### Results for point defects in crystals that contain oxygen: change in volume per atom and substitution energy

For this sheet I ran SevenNet-0 calculations in SevenNet 0.13.0 on 10 point defects in crystals that contain oxygen. The table gives the resulting change in volume per atom and substitution energy.

```
crystal    crystal structure                      defect  change in volume (%)  substitution energy (eV)
La2O3                   Ia-3   Y-doped, cell of 40 atoms                 −1.06                     −0.03
ZrHf2TiO8              P-42m  La-doped, cell of 48 atoms                  3.06                      1.45
SrCuO2                  Cmcm  Ba-doped, cell of 32 atoms                  1.96                      0.40
SrRuTeO6                P312   N-doped, cell of 27 atoms                  0.72                      3.13
ZnBe3O4                 Amm2  Cl-doped, cell of 32 atoms                  4.28                      3.72
InCu3O2                 R-3m  Hg-doped, cell of 24 atoms                  0.68                      0.77
GaIn3O6                   R3  Cl-doped, cell of 40 atoms                  3.11                      2.71
Hf2TiSnO8                 P2  As-doped, cell of 48 atoms                  2.18                      6.43
LaYAl2O6                Imm2  Pb-doped, cell of 40 atoms                  5.28                      8.29
GeO2                    Pbcn   H-doped, cell of 24 atoms                  1.59                      3.56
```

Among these crystals, the change in volume per atom of Pb-doped LaYAl2O6 is largest, at 5.28 %, while that of Y-doped La2O3 is smallest, at −1.06 %. In most cases, the crystal with the higher substitution energy also has the larger change in volume per atom. Not every pair follows this. For H-doped GeO2 the substitution energy is 3.56 eV and for La-doped ZrHf2TiO8 it is 1.45 eV, so H-doped GeO2 has the higher substitution energy, yet the change in volume per atom of H-doped GeO2, 1.59 %, is smaller than that of La-doped ZrHf2TiO8, 3.06 %. I treat the defects as neutral and take the pure elements as the source and sink of exchanged atoms.